We calculated the Fermi velocity and density of states near the Fermi level of 6 crystals that contain titanium. The method was revPBE, and the program was FLEUR MaX-R8.1. The atomic positions and cell shapes were taken from a prior PBE relaxation. The mean atomic mass is derived from the formula of each crystal. It is not an output of the calculations.

```
crystal  structure  mean atomic mass (u)  mean Fermi velocity (×10⁵ m/s)  DOS within 0.2 eV of the Fermi level (states/eV per atom)
TiMoN2       P-6m2                  43.0                            2.50                                                      0.598
TiTaCo2     P4/mmm                  86.7                            2.71                                                      0.855
HfTiSi2       Pmmm                  70.6                            4.37                                                      0.514
TiWN          P3m1                  81.9                            5.21                                                      0.427
Ti2CN         R-3m                  30.4                            5.86                                                      0.339
TiTaCN      P4/mmm                  63.7                            7.76                                                      0.354
```

The Fermi velocity of TiTaCN is the highest in this set, at 7.76 ×10⁵ m/s. At the other end, TiMoN2 has a Fermi velocity of 2.50 ×10⁵ m/s. Fermi velocity and density of states near the Fermi level tend to move in opposite directions. Where the Fermi velocity is higher, the density of states near the Fermi level is usually lower. An example against the trend is TiTaCo2. Its Fermi velocity of 2.71 ×10⁵ m/s exceeds the 2.50 ×10⁵ m/s of TiMoN2. Its density of states near the Fermi level of 0.855 states/eV per atom is nonetheless higher than that of TiMoN2, which is 0.598 states/eV per atom.